### Point defects in crystals that contain carbon, computed outward shift of the neighbours and density of states near the Fermi level

The table lists the outward shift of the neighbours and density of states near the Fermi level of 7 point defects in crystals that contain carbon, calculated with PBEsol in Quantum ESPRESSO 7.5.

| crystal | crystal structure | defect | mean outward shift of neighbours (Å) | DOS within 0.4 eV of the Fermi level (states/eV per atom) |
|---|---|---|---|---|
| Si2GeC | R3m | Si vacancy (4-fold site), cell of 27 atoms | 0.146 | 0.15 |
| Ti2AlC | P6_3/mmc | Al vacancy, cell of 31 atoms | 0.005 | 0.50 |
| TaSiC2 | P3m1 | C vacancy (site 2 of 6), cell of 35 atoms | -0.196 | 0.28 |
| TiC | P6_3/mmc | Ti vacancy, cell of 31 atoms | 0.092 | 0.25 |
| Zr2Hf2CN3 | P-6m2 | N-on-C antisite, cell of 32 atoms | 0.007 | 0.28 |
| TiVCN | P4/mmm | N-on-C antisite, cell of 32 atoms | 0.053 | 0.50 |
| ZrHfC2 | Pmmn | C vacancy (next to 4 Hf and 2 Zr), cell of 31 atoms | 0.077 | 0.20 |

A higher density of states near the Fermi level mostly goes with a smaller outward shift of the neighbours in this table. The N-on-C antisite in TiVCN has a higher density of states near the Fermi level than the C vacancy in TaSiC2 (0.50 states/eV per atom against 0.28 states/eV per atom). Its outward shift of the neighbours is nevertheless larger: 0.053 Å against -0.196 Å. Of the listed crystals, 3 contain titanium. Their mean density of states near the Fermi level is 0.42 states/eV per atom, against 0.23 states/eV per atom for the remainder.